Below are volume per atom and density of 15 crystals that contain niobium. None of the values is measured. They were computed in UPET with PET-MAD-S 1.6. Unlike the other columns, the mean atomic mass is taken from the formula.

```
crystal,structure,volume per atom (Å³),mean atomic mass (u),density (g/cm³)
TaNbVSbO10,Pm,15.28,43.32,4.71
NbP,P6_3/mmc,19.52,61.94,5.27
TiNbSi,P3m1,17.30,56.29,5.40
LaNbSe4,P-4m2,25.96,91.28,5.84
Nb5P6,P6_3/mcm,16.74,59.12,5.86
Ba2YNbO6,Fm-3m,15.12,55.25,6.07
HfTi2NbSi4,Pmm2,15.74,59.93,6.32
HfTaNb2Si4,Pmm2,16.36,82.20,8.35
Ta2NbWO8,Imm2,11.62,63.89,9.13
Zr4HfTaNbN7,Cm,11.69,65.38,9.29
TaNb4N5,Amm2,10.92,62.26,9.47
TaNb2CN2,P-6m2,11.10,67.80,10.15
NbW2Ge6,C222,15.31,99.60,10.80
Ta3Nb2C5,C2/m,11.18,78.87,11.71
Hf3Nb2WN6,Cmmm,11.11,82.43,12.32
```

- The trend is negative. A larger volume per atom usually comes with a lower density.
- Nb5P6 goes against this trend. Its volume per atom is larger than that of TaNbVSbO10, 16.74 Å³ against 15.28 Å³. Yet its density is higher, 5.86 g/cm³ against 4.71 g/cm³.
- The atoms of Nb5P6 take up more room than those of TaNbVSbO10. Yet Nb5P6 is the denser crystal. Its mean atomic mass is 59.12 u, against 43.32 u. Density is mass over volume per atom. The heavier atoms outweigh the extra volume.
- NbW2Ge6 and Ta2NbWO8 form another exception. NbW2Ge6 has the larger volume per atom, at 15.31 Å³ against 11.62 Å³. Yet its density is higher, at 10.80 g/cm³ against 9.13 g/cm³.
- NbW2Ge6 exceeds Ta2NbWO8 in density. It does so with the larger volume per atom. The explanation is mean atomic mass: 99.60 u for NbW2Ge6, 63.89 u for Ta2NbWO8. Density is that mass divided by volume per atom.